Calculations with PET-OMat-S in UPET 0.3.1 were made for 9 crystals of space group Imm2 that contain nitrogen, and the formation energy, Poisson's ratio and Young's modulus obtained from them are listed below.

\begin{tabular}{lrrr}
\hline
crystal & formation energy (eV/atom) & Poisson's ratio & Young's modulus (GPa) \\
\hline
B5As2N3 & -0.2121 & 0.17 & 384.79 \\
B7As2P3N2 & -0.1031 & 0.21 & 292.47 \\
Ga7As2P3N2 & -0.2352 & 0.24 & 129.82 \\
Al2GaAsN2 & -0.6990 & 0.25 & 182.75 \\
Ga2InN3 & -0.3040 & 0.26 & 213.57 \\
Hf3Nb2C2N3 & -1.2286 & 0.26 & 368.87 \\
Al7As2P3N2 & -0.5856 & 0.27 & 130.80 \\
In7As2P3N2 & -0.0403 & 0.29 & 81.17 \\
AlGa2In5As2N6 & -0.0613 & 0.30 & 119.82 \\
\hline
\end{tabular}

As a tendency, the Poisson's ratio decreased across the table as the Young's modulus increased. One exception was Ga2InN3: its Young's modulus was higher than that of Ga7As2P3N2 (213.57 GPa against 129.82 GPa), yet its Poisson's ratio, 0.26, was higher than the 0.24 of Ga7As2P3N2. Crystals that contain indium, of which there were 3, had a mean Young's modulus of 138.19 GPa, compared with 248.25 GPa for all others.